This table gathers 7 crystals of four elements and gives the bulk modulus, Poisson's ratio and Young's modulus of each, as PET-OMat-S predicts them in UPET.

```
crystal,bulk modulus (GPa),Poisson's ratio,Young's modulus (GPa)
Mg3Zn2CdTe6 (Cm),36.1,0.320,38.9
Ca3Ag3BiP2 (P-6),54.9,0.268,76.5
CrAl3Cd2S8 (R-3m),81.1,0.333,81.1
ZnFeNiAg (Pmm2),124.2,0.346,114.6
Cr4CdCoO8 (F-43m),159.7,0.309,183.2
AlInCo4B4 (Cmmm),190.5,0.332,192.6
Nb3V3CoRh (R3),198.4,0.318,216.7
```

ZnFeNiAg has the highest Poisson's ratio in the table, 0.346, while Ca3Ag3BiP2 has the lowest, 0.268. The Young's moduli scatter without a clear trend when we order the crystals by Poisson's ratio. The Poisson's ratio barely separates CrAl3Cd2S8 (0.333) from AlInCo4B4 (0.332). The Young's modulus does, with 81.1 GPa against 192.6 GPa.